## Summary of formation energy and maximum atomic spin moment in crystals of space group P-4m2

LDA calculations in the unnamed plane-wave code give the formation energy and maximum atomic spin moment shown below for 6 crystals of space group P-4m2.

| crystal | formation energy (eV/atom) | max. spin moment of an atom (μB) |
|---|---|---|
| Fe2Co3Ni3 | -0.03 | 2.567 |
| MnCoNi3Pd3 | 0.06 | 2.964 |
| La2Mn3AuSi4 | -0.53 | 2.412 |
| HfVO4 | -3.07 | 0.817 |
| MnCoNi3Pt3 | -0.09 | 2.818 |
| Cr2SeO | -0.53 | 2.137 |

The highest formation energy belongs to MnCoNi3Pd3 (0.06 eV/atom), the lowest to HfVO4 (-3.07 eV/atom). A higher formation energy mostly goes with a larger maximum atomic spin moment. Compared with MnCoNi3Pt3, Fe2Co3Ni3 has a higher formation energy (-0.03 eV/atom, -0.09 eV/atom) and still a smaller maximum atomic spin moment (2.567 μB, 2.818 μB). Averaged over the 3 crystals that contain nickel, the formation energy is -0.02 eV/atom. For the rest it is -1.38 eV/atom.

Calculations of this kind do not show whether all of these crystals can be made, and some exist only on paper.